## Calculated volume per atom, density and band gap for crystals of space group Cmc2_1

This brief covers 12 crystals of space group Cmc2_1. For each, it gives volume per atom, density and band gap. The values come from PBE calculations run in Quantum ESPRESSO 7.5.

```
crystal   volume per atom (Å³)  density (g/cm³)  band gap (eV)
AlGa2N3                   11.4            5.061           2.51
CuGe2N3                   11.6            6.010           0.00
Si2N2O                    12.2            2.730           4.87
NaGe2N3                   12.6            4.613           2.30
MoP2                      14.8            5.908           0.00
Si2P2O                    19.0            2.348           1.49
Si2As2O                   21.0            3.512           1.23
Rb2PbO3                   21.3            5.532           1.31
PdBi                      21.9           11.954           0.00
PdPt2Te3                  22.4           10.863           0.00
Cs2PbO3                   23.6            6.120           1.48
ZrGeTe4                   32.0            5.835           0.39
```

The density and the band gap tend to move in opposite directions. Crystals with a higher density mostly have a smaller band gap. Cs2PbO3 and ZrGeTe4 form an exception. Cs2PbO3 has a higher density (6.120 g/cm³ against 5.835 g/cm³). Its band gap is larger all the same (1.48 eV against 0.39 eV). One element steps down its group in the series Si2N2O 4.87 eV, Si2P2O 1.49 eV, Si2As2O 1.23 eV. Each step lowers the band gap.